## On the density of states near the Fermi level and work function of films that contain carbon

For 8 films that contain carbon, the density of states near the Fermi level and work function were calculated with r2SCAN in the unnamed plane-wave code, and the results are collected in the following table. The crystal structures had been relaxed beforehand with LDA.

| crystal | crystal structure | film | DOS within 0.2 eV of the Fermi level (states/eV per atom) | work function (eV) |
|---|---|---|---|---|
| Hf4CN2(100) | I4/mmm | 4.5 Å | 0.33 | 2.8 |
| ZrHfC(100) | Pmn2_1 | 6.6 Å | 0.65 | 3.1 |
| TaNbC2(11-20) | P-6m2 | 5.5 Å | 0.23 | 3.8 |
| Ti6C5N(010) | C2/m | 9.0 Å | 0.39 | 4.0 |
| Ti5WC6(100) | C2/m | 19.2 Å | 0.23 | 4.0 |
| Nb2CN(10-10) | R-3m | 4.5 Å | 0.59 | 4.2 |
| Si3Ge3Sn2C2(11-20) | R3m | 7.4 Å | 0.25 | 4.5 |
| SiGe2C(11-20) | R3m | 8.8 Å | 0.26 | 4.6 |

The work function and the density of states near the Fermi level do not appear to be related in any clear way for the crystals listed here.